The table lists formation energy and maximum atomic spin moment for 9 crystals of two elements, all calculated with PBE in GPAW.

\begin{tabular}{lrr}
\hline
crystal & formation energy (eV/atom) & max. spin moment of an atom (μB) \\
\hline
FeGe (C2/m) & -0.10 & 1.8 \\
Fe2Ni (I4/mmm) & -0.02 & 2.6 \\
Ni5Pt (Pmmm) & -0.02 & 0.7 \\
NiCu5 (P-6m2) & 0.01 & 0.2 \\
Fe13Ni3 (P4/mmm) & 0.01 & 2.6 \\
CoRh (Fd-3m) & 0.07 & 1.9 \\
Co3Ru (Cmc2\_1) & 0.11 & 1.4 \\
VAg3 (Cu3Au type) & 0.33 & 2.5 \\
RhRu (CsCl type) & 0.52 & 0.2 \\
\hline
\end{tabular}

Of the crystals in the table, RhRu has the highest formation energy, 0.52 eV/atom, and FeGe the lowest formation energy, -0.10 eV/atom. In this table the maximum atomic spin moment and the formation energy show no clear relation. For the 3 crystals that contain iron, the mean formation energy comes to -0.04 eV/atom. The other crystals give a mean of 0.17 eV/atom.